For 13 point defects in crystals that contain oxygen I computed the gap between filled and empty levels and maximum atomic spin moment with PBE+U in SIESTA. The table gives the results. The crystal structures had been relaxed with PBE before these calculations.

```
crystal	crystal structure	defect	gap between filled and empty levels (eV)	max. spin moment of an atom (μB)
MgNiO2	R-3m	Mg vacancy, cell of 27 atoms	0.0	1.69
BaZrO3	cubic perovskite	V-doped, cell of 40 atoms	0.0	1.12
ZnBeO2	I-42d	Au-doped, cell of 32 atoms	0.2	0.33
BaTiO3	Amm2	P-doped, cell of 30 atoms	0.8	0.58
GeSnO4	Cmmm	Cr-doped, cell of 24 atoms	0.5	2.23
K2TaNbO6	Fm-3m	Ru-doped, cell of 40 atoms	0.3	1.67
Ti3MnO8	P6_3mc	V-doped, cell of 24 atoms	1.1	3.20
YNiO3	Pnma	Y vacancy, cell of 39 atoms	0.0	1.13
Sr5ZrTi4O15	R-3m	Ti vacancy (site 1 of 2), cell of 24 atoms	0.0	0.59
ZrTi2Pb3O9	P4mm	Fe-doped, cell of 30 atoms	0.2	3.47
ScInCu2O4	P2/m	O interstitial, cell of 33 atoms	0.6	0.43
K3NaCr2O8	P-3m1	O vacancy (site 2 of 2), cell of 27 atoms	0.0	2.15
SrTi2PbO6	P4mm	12.5% Bi	0.2	0.18
```

Fe-doped ZrTi2Pb3O9 has the largest maximum atomic spin moment in the table (3.47 μB), and SrTi2PbO6 with 12.5% Bi has the smallest maximum atomic spin moment (0.18 μB). Knowing the gap between filled and empty levels of a crystal here says little about its maximum atomic spin moment.